Here you will find calculated values of the density of states near the Fermi level, volume per atom and lattice parameter c for 7 crystals of space group P4mm that contain nitrogen. The calculations were done with r2SCAN in GPAW 26.7.0. The column with the mean atomic mass is derived from the formula of each crystal rather than calculated.

| crystal | DOS within 0.2 eV of the Fermi level (states/eV per atom) | mean atomic mass (u) | volume per atom (Å³) | c (Å) |
|---|---|---|---|---|
| Ba2VBiN4 | 0.2 | 73.8 | 18.13 | 8.7176 |
| Ba2VAsN4 | 0.2 | 57.1 | 16.01 | 7.7799 |
| Ba2VPN4 | 0.2 | 51.6 | 15.28 | 7.7012 |
| Ba2VSbN4 | 0.3 | 62.9 | 17.09 | 8.1016 |
| TaWMo2N2 | 0.4 | 97.5 | 12.15 | 7.7946 |
| Nb2Cr2CN | 0.4 | 52.6 | 11.30 | 7.3034 |
| Hf2WMoN4 | 0.5 | 86.6 | 10.87 | 9.1680 |

Looking at the mean atomic mass and the lattice parameter c side by side, the two tend to rise together. Not every pair follows the trend. TaWMo2N2, whose mean atomic mass is higher than that of Ba2VBiN4 (97.5 u versus 73.8 u), has a lattice parameter c of 7.7946 Å, which is smaller than the 8.7176 Å found for Ba2VBiN4. Hf2WMoN4 has the largest lattice parameter c in this set, 9.1680 Å, while Nb2Cr2CN has the smallest, 7.3034 Å. The lattice parameter c increases step by step along Ba2VPN4 7.7012 Å, Ba2VAsN4 7.7799 Å, Ba2VSbN4 8.1016 Å, Ba2VBiN4 8.7176 Å, where one element is exchanged for the one below it in the same group.